### Ionisation energy and band gap for a set of films with (11-20) faces

Here are calculated values for 11 films with (11-20) faces, covering ionisation energy and band gap, obtained with HSE06@PBE using GPAW 26.7.0. These calculations start from structures that had already been relaxed with PBE.

\begin{tabular}{lrrrr}
\hline
crystal & crystal structure & film & ionisation energy (eV) & band gap (eV) \\
\hline
YBiO3(11-20) & P3m1 & 3.8 Å & 6.46 & 4.677 \\
Ga2S3(11-20) & R-3c & 6.2 Å & 6.87 & 2.140 \\
ZnCdTe2(11-20) & P3m1 & 6.7 Å & 5.95 & 2.582 \\
ZnBeO2(11-20) & P3m1 & 8.9 Å & 7.43 & 4.191 \\
SiGe(11-20) & R3m & 9.9 Å, H-capped & 4.89 & 1.583 \\
GaBPN(11-20) & R3m & 8.0 Å & 5.69 & 1.698 \\
HfAl2CdO6(11-20) & P-3m1 & 5.1 Å & 6.96 & 3.985 \\
Al2Ga3Sb5(11-20) & – & 9 Å, Sb at the surface & 4.94 & 1.219 \\
AlSb(11-20) & wurtzite & 8.8 Å & 5.35 & 1.804 \\
AlGaO3(11-20) & R3c & 9.9 Å & 8.41 & 3.787 \\
InAgS2(11-20) & R-3m & 7.6 Å & 7.19 & 3.569 \\
\hline
\end{tabular}

As a rough rule in this table, the ionisation energy is higher for crystals whose band gap is larger, although not every pair follows it. The trend breaks for YBiO3(11-20) relative to AlGaO3(11-20), where a larger band gap (4.677 eV rather than 3.787 eV) comes with an ionisation energy that is lower, namely 6.46 eV rather than 8.41 eV. Looking at the band gap, the extremes are YBiO3(11-20) at 4.677 eV and Al2Ga3Sb5(11-20) at 1.219 eV.